**Calculated volume per atom and elastic constant C11 of crystals of space group R-3m that contain tellurium**

With UPET 0.3.1, the volume per atom and elastic constant C11 were computed at the PET-OMAD-S level for 17 crystals of space group R-3m that contain tellurium, which are collected in the following table.

```
crystal   volume per atom (Å³)  C11 (GPa)
AlAuTe2                 23.523        116
Mg7Te6Se                24.904         88
In2TeS                  25.390         76
ZnSnTe2                 26.389         71
Sn2TeS                  27.137         82
LiSbTe2                 27.312         61
GeBiTe2                 28.692         72
Pb2TeS                  29.428         77
CdPbTe2                 29.945         70
ZrSn3Te8                30.723         48
NaSbTe2                 31.114         57
LuTlTe2                 31.764         52
SnPbTe2                 32.202         69
TlBiTe2                 33.572         61
KYTe2                   34.175         56
RbLuTe2                 35.202         46
CsBiTe2                 39.840         37
```

The elastic constant C11 and the volume per atom largely run in opposite directions: the larger the volume per atom, the lower the elastic constant C11 in most cases. An exception to this tendency is TlBiTe2: its volume per atom is larger than that of ZrSn3Te8 (33.572 Å³ against 30.723 Å³), yet its elastic constant C11 is higher (61 GPa against 48 GPa).

Likewise, a larger volume per atom is obtained for Pb2TeS than for ZnSnTe2 (29.428 Å³ against 26.389 Å³), while the elastic constant C11 of Pb2TeS, at 77 GPa, is higher than the 71 GPa computed for ZnSnTe2. The average volume per atom differs between the 3 crystals that contain bismuth (34.035 Å³) and the rest of the table (29.229 Å³). The largest volume per atom in the table is found for CsBiTe2 (39.840 Å³), the smallest for AlAuTe2 (23.523 Å³).